Using LAK in VASP 6.6.1, the effective electron mass, minimum direct gap and effective hole mass were calculated for 16 crystals of three elements, and these values make up the table below. The geometries were not relaxed as part of these calculations, but had been relaxed beforehand with r2SCAN.

| crystal | structure | electron mass (mₑ) | minimum direct gap (eV) | hole mass (mₑ) |
|---|---|---|---|---|
| AlIn5As6 | Cm | 0.1 | 0.866 | 0.14 |
| Zr2HfS6 | P-3m1 | 0.6 | 0.749 | 0.27 |
| HfSn3O8 | Pmmm | 0.3 | 2.627 | 1.57 |
| CrMoO6 | Amm2 | 1.0 | 2.166 | 1.52 |
| Si6SnC7 | R3m | 0.4 | 3.115 | 0.63 |
| CsPbI3 | P4/mbm | 0.2 | 2.008 | 0.24 |
| Cd6SeS5 | P3m1 | 0.2 | 1.575 | 0.51 |
| InAlN2 | Cm | 0.2 | 1.931 | 1.48 |
| GeSnO4 | P312 | 0.4 | 3.237 | 3.16 |
| ZrSi4C5 | R3m | 0.3 | 1.101 | 0.37 |
| Al7GaP8 | Pm | 0.3 | 2.565 | 0.46 |
| Sr3Ga2O6 | I4/mmm | 0.4 | 2.714 | 1.14 |
| Zr3SiO8 | P2/m | 0.8 | 3.334 | 2.17 |
| Sr3AlAs3 | Cmce | 0.6 | 1.464 | 0.59 |
| ScB4N5 | R3m | 3.0 | 2.622 | 0.70 |
| Cd4CCl4 | I4/mmm | 0.2 | 1.568 | 1.61 |

The minimum direct gap ranges from 0.749 eV for Zr2HfS6, which has the smallest minimum direct gap, up to 3.334 eV for Zr3SiO8, which has the largest minimum direct gap. Crystals with a larger minimum direct gap tend to have a larger effective hole mass as well, although this is a general tendency and not a strict rule.

Si6SnC7 does not follow this trend, however: its minimum direct gap is larger than that of Cd4CCl4 (3.115 eV against 1.568 eV), yet its effective hole mass, 0.63 mₑ, is smaller than the 1.61 mₑ of Cd4CCl4. A mean minimum direct gap of 2.993 eV is found for the 3 crystals that contain tin, against 1.897 eV for all the others.